Below are the density and volume per atom of 7 crystals of space group P2_1/c that contain oxygen. We calculated them with PET-OMAD-S+D3(BJ), using UPET. Bear in mind that the mean atomic mass is not a computed value. The formula fixes it.

```
crystal    density (g/cm³)  volume per atom (Å³)  mean atomic mass (u)
SiGeO4                5.36                 8.498                    27
SnSiO4                6.02                 9.683                    35
YScAl2O6              4.26                11.057                    28
ZrO2                  6.04                11.300                    41
HfO2                 10.51                11.081                    70
NaBH4O4               2.06                 8.197                    10
La2MgTiO6             6.11                12.117                    45
```

Here volume per atom and mean atomic mass mostly rise together. A larger volume per atom usually comes with a higher mean atomic mass. YScAl2O6 is an exception. Its volume per atom is larger than that of SnSiO4 (11.057 Å³ against 9.683 Å³). Yet its mean atomic mass is lower: 28 u against 35 u. La2MgTiO6 has the largest volume per atom in the table, at 12.117 Å³. NaBH4O4 has the smallest volume per atom, at 8.197 Å³.